Crystals of space group C2/m: maximum atomic spin moment and volume per atom

The values of maximum atomic spin moment and volume per atom in the table come from PBE calculations in VASP 6.6.1 on 9 crystals of space group C2/m.

| crystal | max. spin moment of an atom (μB) | volume per atom (Å³) |
|---|---|---|
| V2CuO6 | 0.6 | 12.9 |
| FeNi4 | 2.7 | 11.0 |
| Mg3CuO4 | 0.6 | 9.7 |
| La7Co4C9 | 0.0 | 16.9 |
| Sc2Cr17C2 | 0.0 | 12.4 |
| MnPtS2 | 4.2 | 18.2 |
| LuAg2RuO4 | 0.8 | 14.2 |
| Nb2NiSnO8 | 1.6 | 14.0 |
| Zn2GaCo2Pd5 | 1.7 | 14.2 |

Across the table, the maximum atomic spin moment gives no clear guide to the volume per atom. The volume per atom ranges from 9.7 Å³ for Mg3CuO4 to 18.2 Å³ for MnPtS2.